Band gaps across crystals of four elements

VASP 6.6.1 calculations with r2SCAN gave the band gaps of the 10 crystals of four elements set out in the table. Before these calculations, all structures were relaxed with PBE. Mean atomic masses are worked out from the formulae alone and are not part of the computed results.

```
crystal     structure  mean atomic mass (u)  band gap (eV)
ScAlGaN3         I4mm                 30.61           1.26
Li2AlGaGe2      P-4m2                 42.64           0.26
TiNb2CN2         I4mm                 45.62           0.00
BaHfAl2O6         R32                 46.58           3.61
BaSrAl4Ga4       C2/m                 61.18           0.00
ScNbPb2O6        Pmm2                 64.83           2.70
AlGaAu2O4       P-3m1                 69.33           0.47
ZrHf3Si4S4       I4mm                 72.27           0.00
MgHfOs2C4        P4mm                 78.91           0.00
TaCu3Te2S2       Cmm2                 86.36           1.40
```

In this table there is no clear relation between band gap and mean atomic mass. Mean band gap: 2.26 eV for the 3 crystals that contain oxygen, 0.42 eV for all the others.